I calculated the mean nearest-neighbour distance, energy above the bulk and layer spacing of 12 sheets that contain bromine with PBE+D3(BJ), using VASP, and collect the results in the table below.

```
crystal           form  mean nearest-neighbour distance (Å)  energy above the bulk (J/m²)  layer spacing (Å)
Y2BBr2N       2 layers                                 2.19                         0.254               9.88
Bi2Sb2As3Br3  2 layers                                 2.72                         0.307               9.56
V2BrClO2      2 layers                                 2.11                         0.286               8.12
NaBiAsBr      3 layers                                 2.78                         1.465               7.60
Zn2PBr        2 layers                                 2.36                         0.316               6.82
Mg4I5Br3      2 layers                                 2.78                         0.212               6.74
InBr3         2 layers                                 2.71                         0.192               6.38
MgZnBr4       3 layers                                 2.64                         0.223               6.28
ScAgBr4       2 layers                                 2.68                         0.232               6.22
PtPBr         3 layers                                 2.48                         0.403               6.02
PtAsBr        4 layers                                 2.55                         0.511               5.88
CuTeBr        2 layers                                 2.50                         0.409               5.57
```

Knowing the layer spacing of a crystal here gives no clear indication of its energy above the bulk. The layer spacing ranges from 5.57 Å for CuTeBr to 9.88 Å for Y2BBr2N.